Using VASP 6.6.1 at the PBEsol level, we obtained the bulk modulus, minimum optical phonon frequency and density of 6 crystals that contain tellurium, as listed below.

```
crystal     structure  bulk modulus (GPa)  min. optical phonon at Γ (cm⁻¹)  density (g/cm³)
Ba2HgTeO6       Fm-3m               118.6                             -126              7.7
BeHg2Te2S        Imm2                53.0                               12              7.2
MgPbTeSe         Pmm2                35.3                               47              6.2
GaInCdTe4        P222                30.8                               41              5.8
MgZn2CdTe4         Pm                43.4                               29              5.2
Mg2TeS            R3m                44.1                               58              3.1
```

The density ranges from 3.1 g/cm³ for Mg2TeS to 7.7 g/cm³ for Ba2HgTeO6. With few exceptions, the density is lower where the minimum optical phonon frequency is higher. One departure from this trend involves MgPbTeSe and MgZn2CdTe4: although the minimum optical phonon frequency of MgPbTeSe is higher (47 cm⁻¹ versus 29 cm⁻¹), its density, 6.2 g/cm³, is higher than that of MgZn2CdTe4, 5.2 g/cm³. For the 3 entries that contain magnesium, the mean density is 4.8 g/cm³, against 6.9 g/cm³ for the others. As is customary, imaginary phonon frequencies are reported in the table as negative numbers, and any such value signals that the structure is not stable in this form.